Longitudinal speed of sound and shear modulus of crystals of four elements

Listed below are the longitudinal speed of sound and shear modulus of 12 crystals of four elements, as calculated using PET-OMat-S and the UPET 0.3.1 code. The values of the mean atomic mass derive from the formula of each crystal, not from the calculations.

```
crystal	structure	mean atomic mass (u)	longitudinal speed of sound (km/s)	shear modulus (GPa)
TiV2Cr2N5	C2/m	32	8.104	111
Ta2Cr3CN4	Amm2	59	7.336	198
Ta2NbAsO10	Cm	49	6.016	67
TiNi6Si3Ge3	P-6m2	54	6.007	74
Al3GaSbAs3	Amm2	62	5.081	35
TaNb4W8Mo	Amm2	151	4.931	89
ZnSiSbAs	C2	73	4.550	33
Sr2ZnAsP	Cmc2_1	69	4.291	27
CuAgPdSn	Pmmm	99	3.894	30
GaCuSiSe4	Ama2	68	3.648	20
SrTiNi2Bi2	R3m	112	3.609	33
AlGaAg2Te4	I-4	103	3.406	16
```

Of all entries, TiV2Cr2N5 shows the highest longitudinal speed of sound, 8.104 km/s, and AlGaAg2Te4 the lowest, 3.406 km/s. Crystals with a higher shear modulus tend to have a higher longitudinal speed of sound as well. Not all crystals follow this pattern. The shear modulus is higher for SrTiNi2Bi2 (33 GPa) than for Sr2ZnAsP (27 GPa), whereas the longitudinal speed of sound of SrTiNi2Bi2 (3.609 km/s) is lower than that of Sr2ZnAsP (4.291 km/s). The mean longitudinal speed of sound is 4.045 km/s for the 3 crystals that contain gallium and 5.415 km/s for the rest of the set.